## Density and volume per atom in a set of crystals of space group P-4m2

The table below lists density and volume per atom for 14 crystals of space group P-4m2, calculated with EAM in LAMMPS. The mean atomic mass needs no calculation, since it follows from the formula of each crystal.

```
crystal,density (g/cm³),mean atomic mass (u),volume per atom (Å³)
Fe3Co2Cu7,8.575,61,11.783
Fe2Co3Ni3,8.628,58,11.177
Fe2Co2Ni7Cu,8.743,59,11.142
Co3Ni3Cu2,8.892,60,11.204
Fe2Co3Pd3,9.841,76,12.819
Cu7Ag2Au3,12.192,104,14.204
Co3Ni3Pt2,13.239,93,11.650
Fe3Pd3Pt2,13.581,110,13.403
Cu2Ag3Au3,13.738,130,15.737
Fe4Ni7Pt5,14.052,101,11.889
Fe2Co3Pt3,14.669,109,12.364
TiW7,16.463,167,16.828
FeNi3Pt4,16.527,127,12.713
TaW7,18.123,183,16.811
```

TiW7 has the largest volume per atom here, at 16.828 Å³, and Fe2Co2Ni7Cu the smallest, at 11.142 Å³. There is a tendency for volume per atom and mean atomic mass to go up together, with some exceptions. The tendency does not hold for Cu7Ag2Au3 and FeNi3Pt4. Although Cu7Ag2Au3 has the larger volume per atom, 14.204 Å³ compared with 12.713 Å³, its mean atomic mass of 104 u is lower than the 127 u of FeNi3Pt4. The mean volume per atom is 11.734 Å³ for the 7 crystals that contain cobalt and 14.512 Å³ for the rest. The series Fe2Co3Ni3 11.177 Å³, Fe2Co3Pd3 12.819 Å³, Fe2Co3Pt3 12.364 Å³ shows no steady trend in the volume per atom down the group. With volumes per atom of 12.819 Å³ and 12.713 Å³, Fe2Co3Pd3 and FeNi3Pt4 are close in volume per atom, yet the mean atomic mass is 76 u for Fe2Co3Pd3 and 127 u for FeNi3Pt4.